I calculated the density of states near the Fermi level, degree of spin polarisation near the Fermi level and net spin moment per atom of 8 crystals that contain platinum with r2SCAN, using VASP, and put the results in the table below. For the structures I used LDA relaxations done in advance, with a different method from the one used here. The average atomic mass is fixed by the formula, so it doesn't depend on the calculations.

```
crystal	mean atomic mass (u)	DOS within 0.2 eV of the Fermi level (states/eV per atom)	degree of spin polarisation (%)	net moment per atom (μB)
Fe5Co3Pt2 (P4/mmm)	85	0.498	49	2.07
Co3Ni3Pt2 (P4mm)	93	0.892	69	1.09
Fe4CoNiPt2 (R3m)	91	0.854	70	1.92
FeCoNiPt (P4mm)	92	0.693	59	1.46
TaMnAlPt (F-43m)	114	0.578	67	0.22
Fe2CoPtB2 (Fmm2)	65	0.478	52	1.05
MnFeNiPt (Cmmm)	91	0.484	13	1.82
Fe3Ni4Pt (I4/mmm)	75	0.559	48	1.49
```

The density of states near the Fermi level and the degree of spin polarisation near the Fermi level follow each other fairly well: a higher density of states near the Fermi level mostly means a higher degree of spin polarisation near the Fermi level, with some exceptions. It doesn't hold for every pair. For Fe3Ni4Pt I get a density of states near the Fermi level of 0.559 states/eV per atom and a degree of spin polarisation near the Fermi level of 48 %, for Fe2CoPtB2 a density of states near the Fermi level of 0.478 states/eV per atom and a degree of spin polarisation near the Fermi level of 52 %, so Fe3Ni4Pt has the higher density of states near the Fermi level but its degree of spin polarisation near the Fermi level is lower.